Sheets that contain sulfur and their calculated mean nearest-neighbour distance and effective electron mass

Listed below are mean nearest-neighbour distance and effective electron mass for 9 sheets that contain sulfur. None of the values is measured, since all come from r2SCAN+rVV10 calculations in VASP 6.6.1.

| crystal | form | mean nearest-neighbour distance (Å) | electron mass (mₑ) |
|---|---|---|---|
| SnSeS | single layer | 2.6246 | 0.338 |
| SiSeS | single layer | 2.3706 | 0.253 |
| Sn2SeS | 3 layers | 2.6294 | 0.971 |
| W2TeS3 | single layer | 2.4525 | 0.436 |
| PtSnSe2S2 | 2 layers | 2.4729 | 0.543 |
| SnS2 | 5 layers | 2.5715 | 0.381 |
| WSeS | 3 layers | 2.4531 | 0.326 |
| BiSbTe2S | 2 layers | 2.9728 | 0.103 |
| GaInS2 | 3 layers | 2.4295 | 0.211 |

At 2.9728 Å, the mean nearest-neighbour distance of BiSbTe2S is the largest in the set. At 2.3706 Å, that of SiSeS is the smallest. The table shows no clear relation between the effective electron mass and the mean nearest-neighbour distance.